Young's modulus, bulk modulus, lattice parameter a and elastic constant C44, crystals of space group P-43m that contain selenium

The table lists Young's modulus, bulk modulus, lattice parameter a and elastic constant C44 for 6 crystals of space group P-43m that contain selenium. All values are calculated with PBE in the unnamed code.

```
crystal,Young's modulus (GPa),bulk modulus (GPa),a (Å),C44 (GPa)
NbAg3Se4,27,21.1,6.252,7.60
NbAu3Se4,42,31.0,6.127,13.28
ZnHg3Se4,43,45.6,6.125,23.50
ZnCd3Se4,46,47.4,6.078,24.37
Mg3ZnSe4,48,47.5,5.931,25.44
ZnBe3Se4,109,70.2,5.320,54.82
```

NbAg3Se4 has the largest lattice parameter a (6.252 Å), and ZnBe3Se4 has the smallest lattice parameter a (5.320 Å). Ranking by lattice parameter a gives exactly the reverse of the ranking by Young's modulus.